Sheets that contain selenium: minimum direct gap and energy above the bulk

The table lists the minimum direct gap and energy above the bulk of 13 sheets that contain selenium. All values were calculated with r2SCAN+D3(BJ) in VASP 6.6.1.

| crystal | form | minimum direct gap (eV) | energy above the bulk (J/m²) |
|---|---|---|---|
| HgPbSe2 | 2 layers | 0.3 | 0.299 |
| Zr3TiSe8 | 2 layers | 0.8 | 0.341 |
| Sn4TeSe4S3 | 2 layers | 1.0 | 0.306 |
| MoSeS | 5 layers | 1.0 | 0.462 |
| In2Se3 | 2 layers | 1.3 | 0.181 |
| ZrSeS | 5 layers | 1.4 | 0.361 |
| Hg3AsSe3SI | 2 layers | 1.5 | 0.401 |
| In6Se5S | 2 layers | 1.6 | 0.257 |
| Mo4Se7S | single layer | 1.6 | 0.434 |
| Bi2TeSe2 | single layer | 1.7 | 0.319 |
| W2MoSe2S4 | 2 layers | 1.7 | 0.467 |
| W2Mo2Se3S5 | single layer | 1.8 | 0.442 |
| Ga4SeS3 | single layer | 2.9 | 0.266 |

The energy above the bulk and the minimum direct gap show no clear relation in this table. The energy above the bulk is highest for W2MoSe2S4, at 0.467 J/m², and lowest for In2Se3, at 0.181 J/m².